For 13 crystals with the cubic perovskite structure, the table gives the band gaps that Quantum ESPRESSO 7.5 yields at the PBE level. We take the crystal structures as relaxed with PBEsol and do not relax them again. We derive the mean atomic mass from the formula, not from the calculations.

```
crystal  mean atomic mass (u)  band gap (eV)
ScInO3                   41.6            0.0
YVO3                     37.6            0.0
CuWO3                    59.1            0.0
LaTiO3                   47.0            0.0
YTiO3                    37.0            0.0
CsGeI3                  117.2            0.4
ZrGeO3                   42.4            1.5
CsCdCl3                  70.3            1.8
CsPbCl3                  89.3            2.0
CaTiO3                   27.2            2.0
CsPbF3                   79.4            2.7
RbMnF3                   39.5            2.8
BaZrO3                   55.3            3.2
```

In this table, the mean atomic mass and the band gap show no clear relation. Compare ScInO3 and ZrGeO3: the mean atomic mass is almost equal (41.6 u, 42.4 u), whereas the band gap differs clearly (0.0 eV, 1.5 eV).